Below, 8 crystals that contain silicon are listed together with their Young's modulus and elastic constant C44, which were obtained from PET-OMat-S calculations in UPET 0.3.1.

| crystal | structure | Young's modulus (GPa) | C44 (GPa) |
|---|---|---|---|
| Si4GeSn3C8 | R3m | 295 | 108.11 |
| NiSi | CsCl type | 31 | 33.47 |
| Mn3CoSi4 | R3 | 300 | 125.20 |
| NiPd2PtSi2 | P3m1 | 134 | 61.96 |
| BeAl2SiAs4 | I-42m | 115 | 59.40 |
| CoNi3Si2 | P-3m1 | 173 | 60.53 |
| Zr2V2SiGe | P4mm | 141 | 90.59 |
| Si2Sn | I4_1/amd | 98 | 50.12 |

- For Mn3CoSi4 a Young's modulus of 300 GPa was obtained, the highest in the set, and for NiSi one of 31 GPa, the lowest.
- Where the Young's modulus is higher, the elastic constant C44 is mostly higher too.
- One exception is given by CoNi3Si2, whose Young's modulus (173 GPa) is higher than that of NiPd2PtSi2 (134 GPa) while its elastic constant C44 (60.53 GPa) is lower than that of NiPd2PtSi2 (61.96 GPa).